This page collects 16 crystals of three elements together with their minimum direct gaps, which we calculated with HSEsol using VASP. These calculations start from structures that had already been relaxed with r2SCAN+D3(BJ). Note on the columns: the mean atomic mass follows from the formula alone and does not depend on the calculations.

| crystal | mean atomic mass (u) | minimum direct gap (eV) |
|---|---|---|
| AlB3N4 (Pmm2) | 14.4 | 4.237 |
| ZnSn3O4 (Pmm2) | 60.7 | 2.363 |
| WMoS4 (Cm) | 68.0 | 2.139 |
| ScAlSe3 (P3m1) | 61.8 | 2.124 |
| W3MoS8 (Imm2) | 75.3 | 2.071 |
| Mg2SO4 (P2/c) | 20.7 | 1.784 |
| GePBr (P6_3mc) | 61.2 | 1.583 |
| HfSnS4 (P2/m) | 70.9 | 1.548 |
| MoSnS4 (P-6m2) | 57.1 | 1.461 |
| ZnSnN2 (P2_1/c) | 53.0 | 1.298 |
| ZrSn3Se8 (P-3m1) | 89.9 | 0.816 |
| Sb4Te5Se (Cm) | 120.4 | 0.551 |
| BiSbTe3 (R3m) | 142.7 | 0.510 |
| Sb4Te5Se (P2/m) | 120.4 | 0.266 |
| MoTeSe (Pmn2_1) | 100.8 | 0.180 |
| Sb4Te5Se (C2/m) | 120.4 | 0.180 |

As a rule of thumb for this table, a larger minimum direct gap goes along with a lower mean atomic mass, though not in every case. WMoS4 and ZnSnN2 break the pattern: WMoS4 has the larger minimum direct gap of the two (2.139 eV versus 1.298 eV), and still its mean atomic mass (68.0 u) is higher than that of ZnSnN2 (53.0 u). A further exception is found in W3MoS8 and MoSnS4, where W3MoS8 has the larger minimum direct gap of the two (2.071 eV versus 1.461 eV) while its mean atomic mass (75.3 u) is higher than that of MoSnS4 (57.1 u). For the 5 crystals that contain tellurium, the minimum direct gap averages 0.337 eV, whereas the other crystals come to 1.948 eV on average.